The following table holds calculated values of the Poisson's ratio, transverse speed of sound and bulk modulus for 7 crystals that contain antimony. The calculations were done with PET-OMat-S in UPET.

\begin{tabular}{lrrrr}
\hline
crystal & structure & Poisson's ratio & transverse speed of sound (km/s) & bulk modulus (GPa) \\
\hline
In5Sb2As2P & R3m & 0.289 & 2.0 & 43.2 \\
In8Sb3As4N & P3m1 & 0.363 & 1.5 & 43.4 \\
Al2In3SbAs4 & Cm & 0.270 & 2.4 & 51.6 \\
Al3SbAsP & C222\_1 & 0.265 & 3.2 & 64.2 \\
Sr2VSbO6 & Pm & 0.301 & 2.7 & 70.5 \\
GaIn2SbN2 & Imm2 & 0.319 & 2.3 & 84.8 \\
Au5Sb & R32 & 0.428 & 1.0 & 115.2 \\
\hline
\end{tabular}

The Poisson's ratio ranges from 0.265 for Al3SbAsP to 0.428 for Au5Sb. The transverse speed of sound and the Poisson's ratio broadly run in opposite directions: the crystals with a higher transverse speed of sound mostly have a lower Poisson's ratio. An exception is seen with Sr2VSbO6 and In5Sb2As2P: Sr2VSbO6 has the higher transverse speed of sound (2.7 km/s against 2.0 km/s), yet its Poisson's ratio (0.301) is higher than that of In5Sb2As2P (0.289). For the 4 crystals that contain arsenic, the mean Poisson's ratio is 0.297. For the remaining ones, it is 0.349.